Values of Debye temperature, shear modulus and longitudinal speed of sound for crystals that contain zinc

The following 10 crystals that contain zinc are shown with Debye temperature, shear modulus and longitudinal speed of sound. The calculations used rigid-ion Morse and were run in LAMMPS.

```
crystal            elastic Debye temperature (K)  shear modulus (GPa)  longitudinal speed of sound (km/s)
MgZn3Ge4O12 (C2)                           348.4                   28                                 4.2
Zn2CoO3 (Imm2)                             375.6                   36                                 5.8
ZnO (P6_3mc)                               383.2                   39                                 5.9
Mg2Zn3O5 (R3m)                             406.4                   35                                 6.4
Mg2Zn3O5 (Imm2)                            406.9                   35                                 6.4
Zn2GeSnO6 (C2/m)                           531.9                   79                                 6.6
MnZn3O4 (Pm-3m)                            596.4                  100                                 6.6
MgZn4O5 (C2/m)                             645.8                  111                                 7.1
Mg2ZnSiO5 (Cmme)                           655.4                   73                                 8.0
MgScZnAl3O8 (R3m)                          695.8                   82                                 8.8
```

Of these crystals, MgScZnAl3O8 has the highest Debye temperature, at 695.8 K. MgZn3Ge4O12 has the lowest Debye temperature, at 348.4 K. In general, the higher the Debye temperature, the higher the longitudinal speed of sound.

Not all of these crystals may be possible to make. The calculations do not show this. Some are known only on paper.